# Computed minimum optical phonon frequency and shear modulus of crystals that contain lanthanum

This table holds minimum optical phonon frequency and shear modulus of 13 crystals that contain lanthanum. None of it is measured. I calculated everything with SevenNet-0 in SevenNet.

```
crystal             min. optical phonon at Γ (cm⁻¹)  shear modulus (GPa)
LaLuAl2O6 (P4/mmm)                             -112                  109
La2VCuS6 (Fm-3m)                               -132                   20
LaMnAs (P4/nmm)                                  49                   19
La3ScIn4 (I4mm)                                  42                   10
BaLaAlO4 (I4mm)                                  86                   58
LaLuGa2O6 (P4/mmm)                             -177                   47
La4TeSO4 (Cmmm)                                 -34                   19
Li3LaAsP (P3m1)                                  93                   32
La2ScGaO6 (P-6m2)                                78                   47
LaLuPCl (R3m)                                    93                   23
LaAl2BiO6 (P4/mmm)                             -138                  108
LaTaSi2O8 (I-4m2)                               106                   60
LaSbO4 (Cmc2_1)                                  89                   60
```

I find no clear relation between the minimum optical phonon frequency and the shear modulus in this table.

Negative values in the table stand for imaginary frequencies. Where one appears, I take the structure to be unstable in this form. Not all of these crystals are known to be makeable. Some are only hypothetical, and calculations like these do not settle the question.